Calculated values of layer spacing and mean nearest-neighbour distance are given for 11 sheets that contain molybdenum. All calculations were carried out in VASP 6.6.1 at the PBE+D3(BJ) level.

```
crystal                  form  layer spacing (Å)  mean nearest-neighbour distance (Å)
MoTeS     parallel, Te over S              7.071                                2.517
WMoTe3S              3 layers              6.766                                2.564
Mo3Te2S4             2 layers              6.382                                2.469
Mo2SeS3              4 layers              6.176                                2.419
MoPBr                3 layers              6.164                                2.492
MoSeS                4 layers              6.159                                2.445
Mo3SeS5              2 layers              6.091                                2.412
ReWMo2S8             2 layers              6.031                                2.400
ReMoS4               2 layers              6.024                                2.387
TaMoS4               2 layers              5.976                                2.422
NbMoS4               3 layers              5.876                                2.417
```

When the crystals are compared in pairs, the one with the larger mean nearest-neighbour distance usually also has the larger layer spacing. This does not hold for TaMoS4 compared with Mo3SeS5. With a larger mean nearest-neighbour distance, 2.422 Å versus 2.412 Å, TaMoS4 nonetheless has a smaller layer spacing, 5.976 Å versus 6.091 Å. Of the crystals listed, WMoTe3S has the largest mean nearest-neighbour distance, 2.564 Å, and ReMoS4 has the smallest mean nearest-neighbour distance, 2.387 Å.